# Effective electron mass and minimum direct gap of crystals of space group Cm from calculation

We calculate the effective electron mass and minimum direct gap of 14 crystals of space group Cm with LDA, using SIESTA, and collect the results in the table below. You start from structures that were already relaxed with r2SCAN. Unlike the other columns, the mean atomic mass comes from the chemical formula, not from a calculation.

| crystal | electron mass (mₑ) | mean atomic mass (u) | minimum direct gap (eV) |
|---|---|---|---|
| Y2In3BN6 | 0.228 | 51.4 | 0.86 |
| Al4Ga2Sb5As | 0.057 | 77.6 | 0.42 |
| Al3InSe6 | 0.108 | 67.0 | 0.55 |
| GaAlN2 | 0.249 | 31.2 | 3.10 |
| Mg2GePbO4 | 1.444 | 49.1 | 1.71 |
| MgZnCd4Te6 | 0.067 | 108.7 | 0.78 |
| GaInH6N2F6 | 0.564 | 20.8 | 4.70 |
| Y2AlIn3N6 | 0.089 | 52.8 | 0.52 |
| Mg2GeSnO4 | 3.685 | 38.0 | 2.21 |
| AlGa2InO6 | 0.250 | 37.7 | 2.01 |
| MgZn2O3 | 0.228 | 33.8 | 1.58 |
| Sc2Al3BN6 | 1.326 | 22.1 | 2.96 |
| Al3InS6 | 0.555 | 38.8 | 1.14 |
| Al3InO6 | 0.350 | 29.2 | 3.40 |

- Sort the table by effective electron mass, and the minimum direct gap mostly increases along with it.
- Compare Mg2GePbO4 and GaAlN2: the effective electron mass is 1.444 mₑ for Mg2GePbO4 and 0.249 mₑ for GaAlN2, while the minimum direct gap is 1.71 eV and 3.10 eV. So Mg2GePbO4 has the larger effective electron mass but a smaller minimum direct gap.
- Only one element changes in Al3InO6 0.350 mₑ, Al3InS6 0.555 mₑ, Al3InSe6 0.108 mₑ, moving down its group, yet the effective electron mass goes up at some steps and down at others.

Whether all of these crystals can be made is a question these calculations do not answer. Some exist only on paper.